## Table of volume per atom, c-axis lattice thermal conductivity at 300 K, bulk modulus and estimated Vickers hardness for crystals that contain gallium

The table lists the volume per atom, c-axis lattice thermal conductivity at 300 K, bulk modulus and estimated Vickers hardness of 7 crystals that contain gallium. All values were calculated with PBEsol in VASP.

```
crystal              volume per atom (Å³)  c-axis lattice thermal conductivity at 300 K (W/(m K))  bulk modulus (GPa)  estimated Vickers hardness (GPa)
GaAl3N4 (I-42m)                    10.697                                                    92.1              198.19                              17.5
Al2Ga3InN6 (P-4m2)                 11.674                                                    36.0              182.09                              14.5
Al2GaAs2P (I-4m2)                  22.000                                                    20.5               76.06                               6.5
AlGa2InAs4 (I-42m)                 24.040                                                    16.9               65.94                               5.6
GaIn2AsP2 (I-4m2)                  24.394                                                    12.7               67.37                               5.2
AlGa2In2As5 (I-4m2)                24.867                                                    11.0               63.83                               5.2
Al2GaSb3 (I-4m2)                   29.105                                                    25.5               53.13                               4.5
```

GaAl3N4 has the highest bulk modulus in the table, 198.19 GPa. Al2GaSb3 has the lowest, 53.13 GPa. Crystals with a larger volume per atom mostly have a lower bulk modulus. An exception is GaIn2AsP2. Its volume per atom of 24.394 Å³ is larger than the 24.040 Å³ of AlGa2InAs4. Its bulk modulus of 67.37 GPa is higher than the 65.94 GPa of AlGa2InAs4. The mean bulk modulus is 68.30 GPa for the 4 crystals that contain arsenic. It is 144.47 GPa for the remaining ones.